## Crystals of space group P4/nmm and their Poisson's ratio, elastic constant C33, elastic constant C12 and Debye temperature

The calculations cover 11 crystals of space group P4/nmm. They were run with PBEsol in VASP. The table collects the resulting Poisson's ratio, elastic constant C33, elastic constant C12 and Debye temperature.

```
crystal  Poisson's ratio  C33 (GPa)  C12 (GPa)  elastic Debye temperature (K)
ZrCoGe2           0.2464      187.8      97.70                          436.4
SrHF              0.2588       93.0      34.09                          374.7
CaMgSi            0.2099       92.9      16.83                          470.2
SrMgSi            0.2075       71.8      15.73                          366.6
YAgSb2            0.2839       88.4      65.07                          256.6
MgCuP             0.2957      174.2      33.70                          443.1
TaWN              0.2681      578.7     232.96                          478.0
BaMgSi            0.2255       59.7      10.84                          279.7
RbMgSb            0.2422       31.6       7.73                          195.2
TiCu              0.2972      208.5     118.33                          442.6
Cr4AlGa           0.2796      302.1     139.96                          565.5
```

TaWN has the highest elastic constant C12 here, 232.96 GPa. RbMgSb has the lowest, 7.73 GPa. Crystals with a higher elastic constant C12 mostly have a higher elastic constant C33 as well. This is a tendency, not a strict rule. An exception appears with YAgSb2 and MgCuP. Of the two, YAgSb2 has the higher elastic constant C12: 65.07 GPa versus 33.70 GPa. Its elastic constant C33, however, is lower: 88.4 GPa versus 174.2 GPa.